**Elemental crystals: elastic constant C12 and longitudinal speed of sound**

The table lists elastic constant C12 and longitudinal speed of sound for 10 elemental crystals. All values were obtained from optB88-vdW calculations in VASP.

```
crystal  structure  C12 (GPa)  longitudinal speed of sound (km/s)
Si         diamond       56.2                                 8.7
Mo             bcc      162.6                                 6.4
Rh             fcc      183.4                                 6.1
Al             fcc       58.3                                 5.9
Ge        P6_3/mmc       31.9                                 4.7
Zr             fcc       81.3                                 4.5
Pd             fcc      159.6                                 4.5
Ta             bcc      163.9                                 4.2
Hf             fcc       87.6                                 3.5
Te          P3_121       10.7                                 2.9
```

The tabulated values show no consistent link between elastic constant C12 and longitudinal speed of sound. Elastic constants C12 range from 10.7 GPa for Te to 183.4 GPa for Rh.